All values in this table were calculated with PBEsol, using the unnamed plane-wave code. It covers the maximum atomic spin moment and distance to the site's neighbours of 10 point defects in crystals that contain silicon.

| crystal | crystal structure | defect | max. spin moment of an atom (μB) | mean distance to neighbours (Å) |
|---|---|---|---|---|
| CoSi | CsCl type | Mn-doped, cell of 32 atoms | 3.3 | 2.471 |
| MnFe2Si | Heusler | Ru-doped, cell of 32 atoms | 2.4 | 2.455 |
| CdSiP2 | I-42d | Mn-doped, cell of 40 atoms | 3.9 | 2.408 |
| Mn3Si | Fm-3m | 16.7% Co | 2.2 | 2.405 |
| Fe11Si5 | Pm-3m | Mn-doped, cell of 32 atoms | 2.6 | 2.393 |
| LaFeSi | P4/nmm | Mn-doped, cell of 24 atoms | 1.5 | 2.354 |
| Si2Ge3Sn | P3m1 | Fe-doped, cell of 24 atoms | 1.8 | 2.295 |
| ZnAg2SiO4 | Pc | Cu-doped, cell of 32 atoms | 0.5 | 2.008 |
| HfSiO4 | I4_1/amd | V-doped, cell of 48 atoms | 0.7 | 1.753 |
| ZrSiO4 | I4_1/amd | Cr-doped, cell of 48 atoms | 1.5 | 1.736 |

Crystals with a larger maximum atomic spin moment generally had a larger distance to the site's neighbours as well. The trend did not hold for Cr-doped ZrSiO4 compared with Cu-doped ZnAg2SiO4. Although Cr-doped ZrSiO4 had the larger maximum atomic spin moment (1.5 μB versus 0.5 μB), its distance to the site's neighbours (1.736 Å) was smaller than that of Cu-doped ZnAg2SiO4 (2.008 Å). The distance to the site's neighbours was largest for Mn-doped CoSi (2.471 Å) and smallest for Cr-doped ZrSiO4 (1.736 Å).